## Numerical experiment: maximum gap near the Fermi level and change in volume per atom of point defects in crystals that contain tungsten

The table lists the maximum gap near the Fermi level and change in volume per atom of 9 point defects in crystals that contain tungsten, all calculated with PBEsol in VASP 6.6.1.

| crystal | crystal structure | defect | max. gap near the Fermi level (eV) | change in volume (%) |
|---|---|---|---|---|
| WPbO4 | P2_13 | Bi-doped, cell of 24 atoms | 1.9 | −4.87 |
| WMoO6 | Cmm2 | 4.17% N | 0.8 | 0.44 |
| WSnO4 | P2_13 | In-doped, cell of 24 atoms | 1.5 | −1.13 |
| CaWO4 | I4_1/a | Se-doped, cell of 24 atoms | 2.4 | 7.93 |
| K2WO4 | C2/m | Nb-doped, cell of 28 atoms | 4.3 | 0.91 |
| HfWO5 | Pmm2 | 5% N | 0.3 | 1.03 |
| WO3 | P4/ncc | 25% V | 0.4 | −1.63 |
| TiWO5 | Pmc2_1 | Hf-doped, cell of 28 atoms | 2.4 | 3.06 |
| W3MoO12 | P4 | F-doped, cell of 32 atoms | 0.3 | 2.62 |

The change in volume per atom ranges from −4.87 % for Bi-doped WPbO4 to 7.93 % for Se-doped CaWO4. The change in volume per atom and the maximum gap near the Fermi level show no evident connection here.